Below you'll find maximum zone-centre phonon frequency without LO shift and shear modulus of 17 crystals that contain tantalum, as calculated with PET-OMAD-S in UPET. The column for mean atomic mass doesn't depend on the calculations at all, only on the formula.

```
crystal     structure  max. phonon at Γ, no LO shift (cm⁻¹)  shear modulus (GPa)  mean atomic mass (u)
TaVCN            P31m                                689.03                  181                  64.5
TiTaSi3Ge          C2                                394.90                  112                  64.3
ZrTa2MoC2        P3m1                                667.48                   78                  95.5
ZrTa4C5          R-3m                                690.77                  162                  87.5
Zr2TaGe2       P4/mbm                                274.22                   75                 101.7
HfTa2W2C5        C2/m                                698.03                  155                  96.8
Hf2Ta3           C2/m                                136.45                   28                 180.0
ZrTaCN         P4/mmm                                603.83                  140                  74.5
TiTaC2           R-3m                                712.76                  163                  63.2
HfTaSi4          F222                                392.23                  111                  78.6
HfTa2NbC4        P2/m                                711.15                  159                  85.2
Hf2Ta2NbC5       Imm2                                648.95                  164                  87.2
TaMoSi          P-62m                                456.22                  115                 101.7
Ti4Ta3VC8        C2/m                                735.85                  165                  55.1
HfTaSi           Fmmm                                376.30                   95                 129.2
TaVSi2As2        P4mm                                448.76                  107                  73.0
Ta2NbCN2         Amm2                                761.84                  162                  82.5
```

Mostly, the crystals with a higher maximum zone-centre phonon frequency without LO shift also show a higher shear modulus. Ta2NbCN2 goes against this: its maximum zone-centre phonon frequency without LO shift is higher than that of TaVCN (761.84 cm⁻¹ against 689.03 cm⁻¹), yet its shear modulus is lower, 162 GPa against 181 GPa. Ta2NbCN2 has the highest maximum zone-centre phonon frequency without LO shift here (761.84 cm⁻¹), and Hf2Ta3 the lowest (136.45 cm⁻¹). For the 10 entries that contain carbon, the mean maximum zone-centre phonon frequency without LO shift comes to 691.97 cm⁻¹. The remaining crystals average 354.15 cm⁻¹.